The table lists shear modulus and linear thermal expansion coefficient at 300 K for 7 crystals that contain platinum. All values were calculated with PET-OMAD-S in UPET.

```
crystal      structure  shear modulus (GPa)  linear thermal expansion at 300 K (×10⁻⁶/K)
PtW               Pmma                147.1                                         6.25
PtSb2             Pa-3                 51.3                                         7.93
Pt3Ru       Cu3Au type                114.8                                         8.25
ZrPt3       Cu3Au type                105.9                                         8.89
Y3ScPt4Sb4       P-43m                 51.4                                         9.27
Pd2PtTe6           R-3                 30.7                                        13.45
PdPt2Te6           R-3                 30.6                                        16.85
```

Crystals with a higher shear modulus mostly have a smaller linear thermal expansion coefficient at 300 K. Not every pair fits. For ZrPt3 the shear modulus is 105.9 GPa, for PtSb2 it is 51.3 GPa, so ZrPt3 has the higher shear modulus. Its linear thermal expansion coefficient at 300 K, 8.89 ×10⁻⁶/K, is still larger than that of PtSb2, 7.93 ×10⁻⁶/K. The linear thermal expansion coefficient at 300 K ranges from 6.25 ×10⁻⁶/K for PtW to 16.85 ×10⁻⁶/K for PdPt2Te6.